Calculations with rVV10 in VASP were carried out for 11 crystals that contain tellurium. The table gives the resulting volume per atom and density. The mean atomic mass listed in the table is not a calculated result. It follows directly from the chemical formula.

```
crystal	structure	mean atomic mass (u)	volume per atom (Å³)	density (g/cm³)
Ti3Te5Se	R3	95.6	27.284	5.82
In2GeSb2Te7	P3m1	119.9	32.528	6.12
Zr2Te3Se	P3m1	107.4	30.488	5.85
ZrTeSe	P-3m1	99.3	28.831	5.72
PbBi2Te2S2	R-3m	134.9	31.403	7.13
WTe2	Pmn2_1	146.3	27.222	8.93
Mo2Te3Se	P3m1	108.9	25.318	7.15
W4Te5S3	Cm	122.5	23.823	8.54
ZrSnTe2S2	P-6m2	88.2	27.128	5.40
GeBiSbTe4	R3m	130.5	33.601	6.45
GeSnTe2	Pmn2_1	111.6	32.118	5.77
```

On the whole, the mean atomic mass is higher where the density is higher, though the tendency is not strict. The tendency does not hold for Zr2Te3Se and GeSnTe2. Although the density of Zr2Te3Se is higher (5.85 g/cm³, compared with 5.77 g/cm³), its mean atomic mass of 107.4 u is lower than the 111.6 u of GeSnTe2. The same departure is seen for Mo2Te3Se relative to In2GeSb2Te7. Although Mo2Te3Se has the higher density (7.15 g/cm³ against 6.12 g/cm³ for In2GeSb2Te7), its mean atomic mass, 108.9 u, is lower than that of In2GeSb2Te7, which is 119.9 u. Although the atoms of In2GeSb2Te7 are heavier, it is the less dense of the two because they occupy more room: the volume per atom is 32.528 Å³ for In2GeSb2Te7 against 25.318 Å³ for Mo2Te3Se. WTe2 shows the highest density, 8.93 g/cm³, whereas ZrSnTe2S2 shows the lowest, 5.40 g/cm³. The mean density is 5.66 g/cm³ among the 3 crystals that contain zirconium and 6.99 g/cm³ among those that do not.